# Crystals that contain bromine: density and mean nearest-neighbour distance

This brief covers 7 crystals that contain bromine. Their density and mean nearest-neighbour distance, as listed in the table, were calculated with RPBE+D3 in VASP 6.6.1. Unlike the other columns, the mean atomic mass is determined by the formula alone.

```
crystal             density (g/cm³)  mean atomic mass (u)  mean nearest-neighbour distance (Å)
BiBrO (P4/nmm)                 7.70                101.63                                 2.65
AuBr (zinc blende)             7.59                138.44                                 2.70
CuBr (zinc blende)             5.29                 71.72                                 2.45
LiBr (rock salt)               3.46                 43.42                                 2.75
LiBr (NiAs type)               3.43                 43.42                                 2.76
LiBr (zinc blende)             2.89                 43.42                                 2.53
Li2BrCl (P4/mmm)               2.82                 32.31                                 2.66
```

Mean atomic mass and density broadly go together in this set, with a higher mean atomic mass usually matched by a higher density. AuBr and BiBrO run against this tendency. The mean atomic mass of AuBr is higher (138.44 u against 101.63 u), yet its density is lower (7.59 g/cm³ against 7.70 g/cm³). The density ranges from 2.82 g/cm³ for Li2BrCl to 7.70 g/cm³ for BiBrO. The 4 crystals that contain lithium have a mean density of 3.15 g/cm³, compared with 6.86 g/cm³ for the rest.